For 8 point defects in crystals that contain oxygen, the substitution energy, gap between filled and empty levels and change in volume per atom were calculated with BEEF-vdW, using VASP 6.6.1. The results are given in the table below.

```
crystal  crystal structure                      defect  substitution energy (eV)  gap between filled and empty levels (eV)  change in volume (%)
SrTiO3              I4/mcm  Ag-doped, cell of 40 atoms                    11.085                                       0.0                   1.5
ZnO               wurtzite  Se-doped, cell of 36 atoms                     4.459                                       0.5                   2.5
MgAl2O4               Cmcm   P-doped, cell of 70 atoms                     9.274                                       1.2                   3.0
SrRu2O6              P-31m   N-doped, cell of 27 atoms                     2.917                                       0.0                   0.2
TiO2              I4_1/amd  Pd-doped, cell of 30 atoms                     9.216                                       1.5                   0.8
SiO2                P3_221  Pd-doped, cell of 54 atoms                    11.146                                       0.6                   1.8
GaInO3            P6_3/mmc  Ni-doped, cell of 40 atoms                     3.630                                       0.0                  -0.3
Y2Si2O7               C2/m  Sc-doped, cell of 33 atoms                     0.514                                       4.8                  -2.2
```

The substitution energy and the change in volume per atom mostly move in the same direction. A crystal with a higher substitution energy usually also has a larger change in volume per atom. Comparing Ag-doped SrTiO3 with Se-doped ZnO shows an exception. The substitution energy of Ag-doped SrTiO3 is higher (11.085 eV against 4.459 eV), while its change in volume per atom is smaller (1.5 % against 2.5 %). Two crystals with nearly equal substitution energy are P-doped MgAl2O4 (9.274 eV) and Pd-doped TiO2 (9.216 eV). Their change in volume per atom still differs clearly: 3.0 % for P-doped MgAl2O4, 0.8 % for Pd-doped TiO2.

For these defects, which are neutral, the energies are based on exchanging atoms with the pure elements.